## Transverse speed of sound, mean nearest-neighbour distance and elastic constant C44 of crystals that contain silicon

The table holds the transverse speed of sound, mean nearest-neighbour distance and elastic constant C44 of 14 crystals that contain silicon. All values are my own calculations with PET-OMAD-S, run in UPET.

| crystal | transverse speed of sound (km/s) | mean nearest-neighbour distance (Å) | C44 (GPa) |
|---|---|---|---|
| ZrBeSi (P6_3/mmc) | 4.850 | 2.361 | 128.12 |
| CuAgHgSiSe4 (I-4) | 1.764 | 2.400 | 26.09 |
| Si7Sn (P3m1) | 3.636 | 2.384 | 31.60 |
| TaSi2C3 (I-4m2) | 3.538 | 1.936 | 66.07 |
| SiGe3Sn2 (P3m1) | 2.406 | 2.537 | 25.27 |
| Si2Sn (P3m1) | 2.884 | 2.469 | 28.59 |
| Si14GeC (P-42m) | 4.589 | 2.222 | 66.64 |
| BSi2Sb (I-42d) | 3.647 | 2.173 | 74.93 |
| MoSiAs (P4/nmm) | 3.032 | 2.555 | 85.60 |
| Cu2HgSiTe4 (I-42m) | 1.712 | 2.585 | 27.37 |
| Si7Sn (P-43m) | 3.689 | 2.393 | 52.14 |
| SrSi2 (I4_1/amd) | 3.237 | 2.599 | 38.56 |
| TiBeSi (P6_3/mmc) | 4.587 | 2.310 | 122.61 |
| Si7PbC8 (F-43m) | 5.443 | 1.910 | 171.28 |

The mean nearest-neighbour distance ranges from 1.910 Å for Si7PbC8 to 2.599 Å for SrSi2. Crystals with a higher transverse speed of sound mostly have a smaller mean nearest-neighbour distance, though not without exceptions. An exception I find is ZrBeSi, whose transverse speed of sound (4.850 km/s) is higher than that of TaSi2C3 (3.538 km/s) while its mean nearest-neighbour distance (2.361 Å) is larger than that of TaSi2C3 (1.936 Å). SrSi2 and CuAgHgSiSe4 are another exception: SrSi2 has the higher transverse speed of sound (3.237 km/s against 1.764 km/s), yet its mean nearest-neighbour distance is larger (2.599 Å against 2.400 Å).